Computed density and shear modulus for a set of crystals that contain mercury

For 7 crystals that contain mercury I computed the density and shear modulus with PET-MAD-S 1.6 in UPET 0.3.1. The table gives the results.

```
crystal                density (g/cm³)  shear modulus (GPa)
ZnBe3Hg2Te6 (P3m1)               6.285                23.54
CaHgBi (half-Heusler)            8.108                 2.56
Zn3Hg2SeS4 (Imm2)                5.902                21.49
MgHgTeSe (Pmm2)                  5.740                10.95
HgCdSe2 (P-4m2)                  6.668                13.74
MgCd2HgTe4 (Amm2)                5.716                10.49
Zn3Hg3TeSe5 (P31m)               6.758                18.23
```

Across these crystals, the density shows no clear dependence on the shear modulus. Averaged over the 4 crystals that contain tellurium, the density is 6.125 g/cm³, against 6.893 g/cm³ for the rest.